Minimum direct gap, ionisation energy and electron affinity of films with (110) faces

Using PBE+D3 in SIESTA, we calculated the minimum direct gap, ionisation energy and electron affinity of 12 films with (110) faces, and the results are listed below. For the record, PBEsol was used to relax the crystal structures before these values were calculated.

```
crystal         crystal structure    film  minimum direct gap (eV)  ionisation energy (eV)  electron affinity (eV)
SiO2(110)                  rutile   8.9 Å                      3.4                     7.7                   4.365
LuPO4(110)               I4_1/amd   7.2 Å                      4.6                     7.3                   2.711
CsSrCl3(110)                 Cmcm  16.5 Å                      5.0                     6.4                   1.415
Cs2InAgF6(110)              Fm-3m   6.4 Å                      2.7                     6.1                   3.361
Ag3IBr2(110)               I4/mmm   5.8 Å                      2.4                     5.5                   3.767
AlAs(110)             zinc blende  18.1 Å                      1.5                     5.2                   4.281
ZnSnSb2(110)                I-42d   4.4 Å                      0.9                     4.7                   4.116
AlSb(110)             zinc blende  13.1 Å                      1.3                     4.7                   4.023
MgZnO2(110)                P4/mmm   8.5 Å                      2.8                     4.5                   2.952
MgO(110)                rock salt  11.9 Å                      2.2                     4.3                   2.159
NaAgO(110)                 I4/mmm   6.6 Å                      1.6                     3.8                   2.171
Rb2Se3(110)                Cmc2_1   6.2 Å                      1.4                     3.6                   2.195
```

Crystals with a higher ionisation energy tend to have a larger minimum direct gap as well, though there are exceptions. Exceptions exist. For ZnSnSb2(110), the ionisation energy is 4.7 eV and the minimum direct gap 0.9 eV, for NaAgO(110) they are 3.8 eV and 1.6 eV, so the ionisation energy of ZnSnSb2(110) is higher while its minimum direct gap is smaller.